The table gives calculated values of the mean nearest-neighbour distance, longitudinal speed of sound and transverse speed of sound for 18 crystals of space group I4/mmm. The calculations were done in the unnamed code with r2SCAN.

```
crystal,mean nearest-neighbour distance (Å),longitudinal speed of sound (km/s),transverse speed of sound (km/s)
Ti2VCN2,2.0781,10.149,6.09
Zr3CN2,2.2983,8.330,5.01
Sc3In2N5,2.2491,7.896,4.68
NbGe2,2.7700,6.256,3.92
VCo2Si2,2.2991,7.209,3.76
Ti3Ru2,2.6435,6.559,3.65
Ru8W,2.6719,6.529,3.64
Hf2Nb2C3,2.2154,6.280,3.54
ThAl8Pd4,2.6660,5.917,3.36
SrO2,1.8567,5.654,3.21
Al4Pt,2.7337,5.454,2.95
BaO2,1.8832,4.809,2.66
TiH2,1.9079,6.823,2.50
LiPt8,2.6992,4.334,2.19
La3Te2S,2.9998,4.016,2.18
Rb5Ca2As3,3.3802,3.372,1.96
K4IBr2Cl,3.4874,3.163,1.76
LiHf2,3.0279,3.016,1.75
```

Ti2VCN2 has the highest transverse speed of sound in the table (6.09 km/s), while the lowest transverse speed of sound belongs to LiHf2 (1.75 km/s). There is a general tendency for the longitudinal speed of sound and the transverse speed of sound to rise together, so a higher longitudinal speed of sound usually comes with a higher transverse speed of sound.

An exception is TiH2: its longitudinal speed of sound is higher than that of NbGe2 (6.823 km/s against 6.256 km/s), yet its transverse speed of sound is lower (2.50 km/s against 3.92 km/s). Taking only the 3 crystals that contain nitrogen, the mean transverse speed of sound comes out as 5.26 km/s, compared with 2.87 km/s for the remaining ones.